Results for point defects in crystals that contain nitrogen: change in volume per atom, density of states near the Fermi level and distance to the site's neighbours

Below are the change in volume per atom, density of states near the Fermi level and distance to the site's neighbours of 6 point defects in crystals that contain nitrogen. All values come from r2SCAN+rVV10 calculations run in VASP 6.6.1.

```
crystal   crystal structure                      defect  change in volume (%)  DOS within 0.4 eV of the Fermi level (states/eV per atom)  mean distance to neighbours (Å)
Ti5C2N3                R-3m                       25% B                  1.15                                                      0.329                           2.1959
Hf3Ti2N5               Immm                       20% C                  1.42                                                      0.330                           2.1831
WMoN2              P6_3/mmc                    12.5% Sb                  2.21                                                      0.391                           2.2944
ZrN               NiAs type                       25% P                 11.49                                                      0.395                           2.5916
Nb3VC2N2               P3m1                    12.5% Cl                  2.38                                                      0.398                           2.3456
Mg2Mn2N                Cmmm  Cd-doped, cell of 30 atoms                  0.67                                                      0.426                           2.9668
```

At 0.426 states/eV per atom, the density of states near the Fermi level of Cd-doped Mg2Mn2N is the highest in the set. The density of states near the Fermi level of Ti5C2N3 with 25% B, 0.329 states/eV per atom, is the lowest. Ranked by density of states near the Fermi level, the crystals largely follow the same ranking in distance to the site's neighbours, but the match is not exact. Hf3Ti2N5 with 20% C is an exception to this: its density of states near the Fermi level is higher than that of Ti5C2N3 with 25% B (0.330 states/eV per atom against 0.329 states/eV per atom), yet its distance to the site's neighbours is smaller (2.1831 Å against 2.1959 Å).